# Calculated effective hole mass, minimum direct gap and effective electron mass for crystals of three elements

Below are effective hole mass, minimum direct gap and effective electron mass for 10 crystals of three elements. The values come from r2SCAN+rVV10 calculations run in the unnamed code. All crystals were relaxed with rVV10 first. Mean atomic masses come from the formulas, not from the calculations.

```
crystal          hole mass (mₑ)  minimum direct gap (eV)  mean atomic mass (u)  electron mass (mₑ)
MnSbS3 (R-3)                1.1                      0.9                    55                 1.0
Sn2SeS (Amm2)               0.1                      0.8                    87                 0.2
GePbO2 (P4/nmm)             1.5                      1.9                    78                 0.4
Ge3Sn5O8 (Cm)               1.8                      2.3                    59                 0.4
Cr3WO12 (Pm)                2.3                      1.5                    33                 1.9
ZnGeO2 (Pmma)               0.9                      0.3                    43                 0.5
WMo3O12 (Pm)                1.7                      2.6                    41                 1.0
Pb2SeS (Amm2)               0.2                      1.2                   131                 0.2
ZnSiSe3 (Cm)                0.5                      0.8                    66                 1.0
Bi4Se3S3 (Pm)               1.7                      1.4                   117                 0.6
```

Crystals with a larger effective hole mass mostly have a larger minimum direct gap as well. Cr3WO12 and WMo3O12 go against this. Cr3WO12 has the larger effective hole mass (2.3 mₑ against 1.7 mₑ), yet its minimum direct gap is smaller: 1.5 eV against 2.6 eV. Mean minimum direct gap: 1.7 eV for the 5 crystals that contain oxygen, 1.0 eV for the others. Of all entries, WMo3O12 shows the largest minimum direct gap (2.6 eV) and ZnGeO2 the smallest (0.3 eV).